## Point defects in crystals that contain indium: maximum shift of a host atom and outward shift of the neighbours

The maximum shift of a host atom and outward shift of the neighbours given here for 13 point defects in crystals that contain indium are computed values. They come from PET-MAD-S 1.6 calculations carried out with UPET.

```
crystal,crystal structure,defect,max. shift of a host atom (Å),mean outward shift of neighbours (Å)
Ga2InBi3,P3m1,"Bi vacancy (next to 3 Ga and 1 In), cell of 23 atoms",3.25,-0.84
In5Sb2P3,R3m,"P vacancy (site 3 of 3), cell of 29 atoms",0.53,-0.23
La3In,Cu3Au type,"La vacancy, cell of 31 atoms",0.44,-0.22
AlGaInSb3,P3m1,"In vacancy, cell of 23 atoms",0.37,-0.35
LuInAu2,Heusler,"In vacancy, cell of 31 atoms",0.25,-0.25
AlGa2In2As5,R3m,"Al-on-In antisite (site 2 of 2), cell of 30 atoms",0.15,-0.14
GaInAs2,Amm2,"Ga-on-In antisite (site 3 of 3), cell of 32 atoms",0.14,-0.13
KGa2In2,I4/mmm,"Ga-on-In antisite, cell of 25 atoms",0.12,-0.12
Li3In,I4/mmm,"Li vacancy (site 1 of 2), cell of 31 atoms",0.10,-0.05
AlIn3Sb4,P3m1,"Sb-on-In antisite (site 3 of 3), cell of 32 atoms",0.09,0.08
Hf2InC,P6_3/mmc,"Hf-on-In antisite, cell of 32 atoms",0.06,0.00
Sc2GaInO6,R3,"In-on-Sc antisite (site 1 of 2), cell of 40 atoms",0.06,0.04
LaIn3,Cu3Au type,"In vacancy, cell of 31 atoms",0.04,-0.02
```

Crystals with a larger outward shift of the neighbours tend to have a smaller maximum shift of a host atom. The trend is not strict. The trend does not hold for the Sb-on-In antisite in AlIn3Sb4 and the In vacancy in LaIn3. The Sb-on-In antisite in AlIn3Sb4 has a larger outward shift of the neighbours than the In vacancy in LaIn3 (0.08 Å and -0.02 Å). Its maximum shift of a host atom of 0.09 Å is still larger than the 0.04 Å of the In vacancy in LaIn3. Of all crystals listed, the Sb-on-In antisite in AlIn3Sb4 has the largest outward shift of the neighbours (0.08 Å). The Bi vacancy in Ga2InBi3 has the smallest outward shift of the neighbours (-0.84 Å).